## Computed distance to the site's neighbours and substitution energy for ruthenium-doped crystals

Using UPET with PET-OMat-S+D3(BJ), I obtained the distance to the site's neighbours and substitution energy of 7 ruthenium-doped crystals, listed in the table below.

```
crystal     crystal structure                             defect  mean distance to neighbours (Å)  substitution energy (eV)
GaN               zinc blende         Ru-doped, cell of 32 atoms                           1.9865                      4.47
In3AsP2                  P3m1         Ru-doped, cell of 24 atoms                           2.3113                      1.66
SnS2                    Fd-3m         Ru-doped, cell of 24 atoms                           2.3832                      0.78
Ge                    diamond         Ru-doped, cell of 54 atoms                           2.3864                      1.79
AlGa2InAs4                R3m         Ru-doped, cell of 48 atoms                           2.3923                      2.20
TiBr3                       –  Ru-doped, sheet, cell of 32 atoms                           2.5299                      3.36
CsMo3S3                P6_3/m         Ru-doped, cell of 28 atoms                           2.5977                      0.83
```

Ru-doped CsMo3S3 has the largest distance to the site's neighbours in the table, at 2.5977 Å, while the smallest distance to the site's neighbours, 1.9865 Å, belongs to Ru-doped GaN. The distances to the site's neighbours show no clear dependence on the substitution energies in this table. I treat all defects as neutral, and the reference for exchanged atoms is the pure elements.